For 10 films that contain chlorine, the table reports the minimum direct gap and electron affinity, computed at the PBE0@PBE level in GPAW 26.7.0. The crystal structures were relaxed beforehand with PBEsol.

```
crystal,crystal structure,film,minimum direct gap (eV),electron affinity (eV)
Rb2LiRhCl6(10-10),P-3m1,6.0 Å,4.16,2.6
LiAgCl2(11-20),R-3m,5.6 Å,4.59,2.4
NaAgCl2(001),–,"11 Å, Na at the surface",5.57,2.1
Li4PCl(11-20),R-3m,4.2 Å,3.08,1.7
BaCSNCl(010),P2_1/m,4.6 Å,6.09,1.5
RbBa2PCl2(11-20),P-6m2,4.5 Å,2.46,1.4
Ca2BrCl3(11-20),P-6m2,9.4 Å,6.10,1.3
BaCl2(010),Pnma,4.7 Å,7.95,1.3
RbKCl2(11-20),R-3m,4.5 Å,6.52,0.9
KCl(001),rock salt,9.4 Å,6.99,0.7
```

Values of the electron affinity lie between 0.7 eV, for KCl(001), and 2.6 eV, for Rb2LiRhCl6(10-10). Across the table, the electron affinity mostly falls as the minimum direct gap rises, though not in every case. The tendency does not hold for LiAgCl2(11-20) and RbBa2PCl2(11-20). Although the minimum direct gap of LiAgCl2(11-20) is larger (4.59 eV compared with 2.46 eV), its electron affinity, 2.4 eV, is larger than that of RbBa2PCl2(11-20), 1.4 eV.